The formation energy and volume per atom of 7 crystals of space group R-3m were calculated with PET-OMAD-S, using UPET, and are given in the table. Mean atomic mass is not a calculated result. It follows from the formula.

| crystal | mean atomic mass (u) | formation energy (eV/atom) | volume per atom (Å³) |
|---|---|---|---|
| Cu4Au | 90 | 0.061 | 12.817 |
| NaCu4Sb2 | 74 | −0.081 | 18.506 |
| La2ZnAg4Pb | 123 | −0.234 | 22.581 |
| Ge2SeS3 | 53 | −0.255 | 19.509 |
| Na4HgP2 | 51 | −0.346 | 25.911 |
| ZrTiGe2 | 71 | −0.666 | 18.195 |
| MgS2 | 29 | −0.901 | 20.192 |

The highest formation energy belongs to Cu4Au (0.061 eV/atom), the lowest formation energy to MgS2 (−0.901 eV/atom). Mean atomic mass tends to be higher where formation energy is higher. Cu4Au and La2ZnAg4Pb go against this: Cu4Au has the higher formation energy (0.061 eV/atom against −0.234 eV/atom) but the lower mean atomic mass (90 u against 123 u).